Change in volume per atom, distance to the site's neighbours and density of states near the Fermi level of selected point defects in crystals that contain oxygen

Calculation setup: PBEsol, code VASP 6.6.1. The table gives change in volume per atom, distance to the site's neighbours and density of states near the Fermi level for 7 point defects in crystals that contain oxygen.

\begin{tabular}{lrrrrr}
\hline
crystal & crystal structure & defect & change in volume (\%) & mean distance to neighbours (Å) & DOS within 0.4 eV of the Fermi level (states/eV per atom) \\
\hline
IrO2 & P4\_2/mnm & Cl-doped, cell of 24 atoms & 3.58 & 2.1928 & 0.479 \\
TiHClO & Pmm2 & 12.5\% Te & 2.86 & 2.5031 & 0.472 \\
VO2 & P4\_2/mnm & Ru-doped, cell of 24 atoms & 0.66 & 1.9839 & 0.516 \\
WGe2SnO8 & Cmm2 & Ga-doped, cell of 24 atoms & 0.29 & 1.9960 & 0.211 \\
Sr2TiReO6 & Fm-3m & Ca-doped, cell of 40 atoms & -0.41 & 2.7522 & 0.361 \\
Ba2ZrNbO6 & P4/mmm & Ag-doped, cell of 40 atoms & -0.91 & 2.9813 & 0.175 \\
Ag5Pb2O6 & P-31m & 16.7\% As & -2.50 & 1.9017 & 0.140 \\
\hline
\end{tabular}

In most cases, the crystal with the larger change in volume per atom also has the higher density of states near the Fermi level. The tendency breaks for Cl-doped IrO2 and Ru-doped VO2. Although the change in volume per atom of Cl-doped IrO2 (3.58 %) is larger than that of Ru-doped VO2 (0.66 %), the density of states near the Fermi level of Cl-doped IrO2 (0.479 states/eV per atom) is lower than that of Ru-doped VO2 (0.516 states/eV per atom). The change in volume per atom of Cl-doped IrO2 is the largest in the set (3.58 %), and that of Ag5Pb2O6 with 16.7% As is the smallest (-2.50 %).